Calculated effective hole mass and band gap of 9 crystals of space group R32 are given below. Method: PBE. Program: CP2K. All crystal structures come from a prior relaxation with PBEsol. Unlike the other values, the mean atomic mass is not computed. It is derived from the formula.

```
crystal    mean atomic mass (u)  hole mass (mₑ)  band gap (eV)
Sc3BiO6                      44           5.740          3.153
SrY2B2O7                     33           3.738          3.977
KLiTa2O6                     50           2.206          2.594
Lu2YTiO6                     58           1.949          0.362
LiTa2AgO6                    57           1.946          2.120
YTlO3                        68           1.906          1.163
ScInO3                       42           1.386          2.918
AlGaB2O6                     21           1.357          4.623
CrBiO3                       62           0.780          0.374
```

No clear connection between effective hole mass and band gap is apparent here. Although Lu2YTiO6 and LiTa2AgO6 are nearly equal in effective hole mass, at 1.949 mₑ and 1.946 mₑ, their band gap differs clearly, at 0.362 eV and 2.120 eV. PBE usually gives band gaps below measured values.